### Table of calculated band gap and effective hole mass: crystals that contain potassium

This memo collects calculated band gap and effective hole mass for 6 crystals that contain potassium. The calculations were run with PBE+U in VASP. The calculations were performed on crystal structures previously relaxed with PBEsol. The mean atomic mass in the table is not a result of the calculations. It follows directly from the formula.

```
crystal   structure  band gap (eV)  hole mass (mₑ)  mean atomic mass (u)
KLaZnH6        P3m1          1.532            0.53                 27.72
KScZr2O6      I-42m          3.143            1.27                 36.25
KYTi2O6       I-42m          2.655            1.13                 31.97
KYHf2O6       I-42m          4.153            1.24                 58.10
KZnInH6       P-6m2          1.330            1.05                 25.04
KScHf2O6      I-42m          3.228            1.23                 53.70
```

At the upper end of the effective hole mass values is KScZr2O6, with 1.27 mₑ. At the lower end is KLaZnH6, with 0.53 mₑ. The effective hole mass and the mean atomic mass mostly move in the same direction. A crystal with a larger effective hole mass usually also has a higher mean atomic mass. Compare KScZr2O6 and KYHf2O6: the effective hole mass is larger for KScZr2O6 (1.27 mₑ as opposed to 1.24 mₑ), yet the mean atomic mass of KScZr2O6 is lower, at 36.25 u against 58.10 u.